### Crystals that contain zinc compared by longitudinal speed of sound and shear modulus

The table lists longitudinal speed of sound and shear modulus for 13 crystals that contain zinc. All values were calculated with CHGNet 0.3.0 in the chgnet package.

| crystal | longitudinal speed of sound (km/s) | shear modulus (GPa) |
|---|---|---|
| ZnCd3Te4 (P-43m) | 2.629 | 2.96 |
| ZnGeP2 (I-42d) | 4.161 | 8.98 |
| ZrZn (CsCl type) | 3.637 | 9.07 |
| LuZn (CsCl type) | 2.909 | 12.72 |
| ZnSiP2 (I-42d) | 4.721 | 15.23 |
| ZnS (zinc blende) | 4.387 | 15.73 |
| ZnCd5O6 (P31m) | 4.334 | 21.16 |
| ZnCdO2 (Cm) | 4.761 | 24.84 |
| ZnF2 (Pbcn) | 5.157 | 25.17 |
| ZnPt3 (Cu3Au type) | 3.730 | 28.75 |
| ZnO (rock salt) | 5.617 | 41.40 |
| ZnSiN2 (P3m1) | 6.807 | 48.47 |
| Mg3ZnO4 (Pm-3m) | 7.285 | 70.95 |

Look at shear modulus and longitudinal speed of sound side by side. A higher shear modulus usually comes with a higher longitudinal speed of sound. ZnPt3 goes against this. Its shear modulus is higher than that of ZnSiP2, 28.75 GPa against 15.23 GPa. Yet its longitudinal speed of sound is lower: 3.730 km/s against 4.721 km/s.

At the top of the range is Mg3ZnO4, with the highest longitudinal speed of sound: 7.285 km/s. At the bottom is ZnCd3Te4, with 2.629 km/s. Split the table in two. The 4 crystals that contain oxygen average 5.499 km/s in longitudinal speed of sound, the others 4.238 km/s.